Below are 6 elemental crystals. For each one, the table gives minimum optical phonon frequency, longitudinal speed of sound, maximum zone-centre phonon frequency without LO shift and Debye temperature. The values come from LDA calculations in VASP 6.6.1.

| crystal | min. optical phonon at Γ (cm⁻¹) | longitudinal speed of sound (km/s) | max. phonon at Γ, no LO shift (cm⁻¹) | elastic Debye temperature (K) |
|---|---|---|---|---|
| Pb (hcp) | 27.49 | 2.46 | 79 | 119 |
| Y (hcp) | 86.14 | 3.98 | 148 | 242 |
| Se (P3_121) | 135.45 | 3.57 | 198 | 244 |
| Se (P3_221) | 135.22 | 3.57 | 198 | 245 |
| Ru (hcp) | 198.92 | 7.20 | 270 | 582 |
| C (P6_3/mmc) | 528.55 | 18.23 | 1324 | 2262 |

Maximum zone-centre phonon frequency without LO shift and minimum optical phonon frequency tend to go together. Where the maximum zone-centre phonon frequency without LO shift is higher, the minimum optical phonon frequency is usually higher too. C has the highest minimum optical phonon frequency, at 528.55 cm⁻¹. Pb has the lowest, at 27.49 cm⁻¹.